Computed with PBE (VASP 6.6.1): Poisson's ratio and Young's modulus for 7 crystals of space group P2/m.

| crystal | Poisson's ratio | Young's modulus (GPa) |
|---|---|---|
| YSc2AlN4 | 0.2248 | 308.19 |
| Y2ScAlN4 | 0.2480 | 264.75 |
| YScAlInN4 | 0.2693 | 252.82 |
| LaSc2AlN4 | 0.2666 | 222.93 |
| Ta2VMn | 0.3361 | 198.35 |
| Ca4SnPbO8 | 0.2802 | 145.23 |
| GaInCu2O4 | 0.3472 | 120.85 |

YSc2AlN4 tops the table in Young's modulus with 308.19 GPa, while GaInCu2O4 sits at the bottom with 120.85 GPa. A higher Young's modulus usually goes with a lower Poisson's ratio. An exception: YScAlInN4 has a higher Young's modulus than LaSc2AlN4 (252.82 GPa, 222.93 GPa), and still its Poisson's ratio is higher (0.2693, 0.2666). Averaged over the 4 crystals that contain scandium, the Young's modulus is 262.17 GPa, against 154.81 GPa for the rest.